# Films with (010) faces that contain sulfur: surface energy, ionisation energy, electron affinity and minimum direct gap

Here you will find calculated values of the surface energy, ionisation energy, electron affinity and minimum direct gap for 11 films with (010) faces that contain sulfur. The calculations were done with PBE in VASP.

```
crystal           crystal structure    film  surface energy (J/m²)  ionisation energy (eV)  electron affinity (eV)  minimum direct gap (eV)
Cd4SeS3(010)                     Cm   8.5 Å                    0.3                     6.0                    4.26                    1.763
Zn2Cd3S5(010)                    Cm   8.1 Å                    0.3                     6.0                    4.14                    1.888
ZnBe3TeSe2S(010)                 Cm   3.8 Å                    0.6                     5.5                    3.75                    2.029
Ag4GeCS6(010)                    Cm  11.8 Å                    0.1                     5.5                    4.73                    0.887
Cd3TeSeS(010)                  Imm2   4.4 Å                    0.2                     5.4                    3.78                    1.626
Zn3Te2S(010)                     Cm  12.6 Å                    0.2                     5.2                    3.80                    1.433
GaCuSeS(010)                     Cc  11.7 Å                    0.3                     5.2                    4.22                    0.997
InCuSeS(010)                     Cc   8.1 Å                    0.3                     5.1                    4.41                    0.649
K2TaAgS4(010)                  Fddd  13.5 Å                    0.2                     5.0                    3.04                    1.995
Ge5Te4S(010)                     Cm   6.2 Å                    0.3                     5.0                    4.27                    0.696
BaS2(010)                      C2/c   7.2 Å                    0.6                     3.6                    2.39                    1.242
```

Looking at the minimum direct gap and the electron affinity side by side, one tends to fall as the other rises. Compare Zn2Cd3S5(010) with BaS2(010). Although Zn2Cd3S5(010) has the larger minimum direct gap (1.888 eV, against 1.242 eV for BaS2(010)), its electron affinity of 4.14 eV is larger than the 2.39 eV of BaS2(010). If the table is split into the 3 crystals that contain zinc and the rest, the mean minimum direct gap is 1.783 eV for the first group and 1.232 eV for the second. The minimum direct gap ranges from 0.649 eV for InCuSeS(010) to 2.029 eV for ZnBe3TeSe2S(010).